Below are the ionisation energy, electron affinity and band gap of 16 films with (010) faces that contain germanium. All values were calculated at the PBE level with VASP. Before these calculations, the structures were relaxed with a different method, PBEsol.

| crystal | crystal structure | film | ionisation energy (eV) | electron affinity (eV) | band gap (eV) |
|---|---|---|---|---|---|
| Ge2SnC3(010) | Imm2 | 20.0 Å, H-capped | 4.2 | 2.698 | 1.536 |
| SiGe(010) | Cm | 3.9 Å, H-capped | 5.0 | 2.956 | 2.032 |
| Si2Ge2H(010) | – | 13 Å, H-capped, H at the surface | 4.4 | 3.889 | 0.493 |
| Ge2SnTe3(010) | Cm | 4.2 Å | 4.3 | 3.896 | 0.451 |
| Ge5Te4S(010) | Cm | 4.1 Å | 4.5 | 3.955 | 0.551 |
| GeSnSb2Te5(010) | Cm | 12.2 Å | 4.5 | 3.955 | 0.497 |
| GeSnTeSe(010) | Cm | 8.4 Å | 4.5 | 3.958 | 0.511 |
| Ge3Sn3Te3SeS2(010) | Cm | 6.2 Å | 4.5 | 3.987 | 0.472 |
| Si4GeC(010) | Imm2 | 3.6 Å | 4.4 | 4.165 | 0.194 |
| Si3Ge3SnC(010) | Cm | 3.8 Å | 4.9 | 4.236 | 0.656 |
| Si2Ge2Br(010) | – | 13 Å, H-capped, Br at the surface | 5.2 | 4.856 | 0.314 |
| Si2Ge2Cl(010) | – | 13 Å, H-capped, Cl at the surface | 5.6 | 5.244 | 0.348 |
| SiGeSnN4(010) | P2_1/m | 7.8 Å | 5.7 | 5.386 | 0.296 |
| TiGeO4(010) | Cmmm | 6.4 Å | 7.9 | 6.021 | 1.832 |
| GeSnO4(010) | Cmmm | 9.8 Å | 7.1 | 6.155 | 0.961 |
| Si2Ge2F(010) | – | 13 Å, H-capped, F at the surface | 6.7 | 6.394 | 0.337 |

Ge2SnC3(010) shows the lowest ionisation energy (4.2 eV), and TiGeO4(010) the highest (7.9 eV). On the whole, the electron affinity follows the ionisation energy: where the ionisation energy is higher, the electron affinity is usually larger too. This does not hold for SiGe(010) and Si4GeC(010). Although the ionisation energy of SiGe(010) is higher (5.0 eV compared with 4.4 eV), its electron affinity is smaller (2.956 eV compared with 4.165 eV). Averaged over the 5 crystals that contain tellurium, the ionisation energy is 4.5 eV. For the rest of the table the mean is 5.6 eV.